Calculated minimum direct gap, density and mean nearest-neighbour distance of crystals of space group P2_13

The values below are minimum direct gap, density and mean nearest-neighbour distance of 8 crystals of space group P2_13, computed with r2SCAN as implemented in VASP 6.6.1. The column for mean atomic mass is derived from the formula alone.

```
crystal  minimum direct gap (eV)  density (g/cm³)  mean nearest-neighbour distance (Å)  mean atomic mass (u)
RhAsTe                     1.082             8.50                               2.5526                101.81
RuGe                       0.296            10.07                               2.4510                 86.85
PtSnSe                     0.919            10.33                               2.6205                130.92
RhSbS                      1.412             7.64                               2.4811                 85.58
WGeO4                      3.916             5.54                               1.8090                 53.41
SnSO                       0.714             5.88                               2.2957                 55.59
RhPSe                      1.689             7.15                               2.3262                 70.95
GaHO2                      3.545             5.68                               1.3682                 25.68
```

Of all entries, PtSnSe has the largest mean nearest-neighbour distance, 2.6205 Å, and GaHO2 the smallest, 1.3682 Å. Where the mean atomic mass is higher, the mean nearest-neighbour distance is usually larger too. The tendency does not hold for RuGe and RhSbS. With 86.85 u against 85.58 u, RuGe leads in mean atomic mass, while its mean nearest-neighbour distance of 2.4510 Å is smaller than the 2.4811 Å of RhSbS.